**Mean nearest-neighbour distance and Poisson's ratio for a set of crystals that contain nickel**

The table below lists the mean nearest-neighbour distance and Poisson's ratio of 11 crystals that contain nickel, calculated with PBEsol in VASP.

| crystal | structure | mean nearest-neighbour distance (Å) | Poisson's ratio |
|---|---|---|---|
| ZnNiAu2 | P4/mmm | 2.71 | 0.36 |
| Lu3YNi4Sb4 | P-43m | 2.68 | 0.24 |
| Sc4NiPd3Sb4 | P-43m | 2.66 | 0.29 |
| NiRuWMo | Pmm2 | 2.64 | 0.33 |
| NiPt | P4/mmm | 2.60 | 0.32 |
| FeNiPt | P3m1 | 2.51 | 0.31 |
| CoNiPd2 | Pmm2 | 2.50 | 0.33 |
| Al3Ni2Ru | Cmmm | 2.48 | 0.32 |
| Mg3NiO4 | Pm-3m | 2.09 | 0.23 |
| NiSb2O6 | P-31m | 2.02 | 0.30 |
| Ni6Cu2C | Fm-3m | 2.00 | 0.35 |

When mean nearest-neighbour distance is compared with Poisson's ratio, no clear pattern is found for these crystals. The smallest mean nearest-neighbour distance is obtained for Ni6Cu2C (2.00 Å) and the largest mean nearest-neighbour distance for ZnNiAu2 (2.71 Å).